# Calculated volume per atom and density of states near the Fermi level for crystals that contain niobium

The following table gives the volume per atom and density of states near the Fermi level for 7 crystals that contain niobium. These values come from SCAN calculations carried out in VASP. The mean atomic mass follows from the formula alone and does not depend on the calculations.

| crystal | structure | mean atomic mass (u) | volume per atom (Å³) | DOS within 0.2 eV of the Fermi level (states/eV per atom) |
|---|---|---|---|---|
| NbMoCN | Pmm2 | 53.7 | 10.70 | 0.135 |
| KNbS3 | cubic perovskite | 45.6 | 22.78 | 0.380 |
| NbAs | NiAs type | 83.9 | 17.75 | 0.446 |
| TiNbVN3 | P3m1 | 39.0 | 9.68 | 0.549 |
| Nb3Ir | Pm-3n | 117.7 | 16.77 | 0.556 |
| NbMoC2 | Pmm2 | 53.2 | 11.00 | 0.620 |
| NbNiSi4 | F222 | 44.0 | 13.55 | 0.664 |

The mean atomic mass and the density of states near the Fermi level show no clear relation in this set. NbMoCN and NbMoC2 are close in mean atomic mass (53.7 u versus 53.2 u) but differ clearly in density of states near the Fermi level (0.135 states/eV per atom versus 0.620 states/eV per atom). Of the crystals in the table, NbNiSi4 has the highest density of states near the Fermi level (0.664 states/eV per atom) and NbMoCN the lowest density of states near the Fermi level (0.135 states/eV per atom).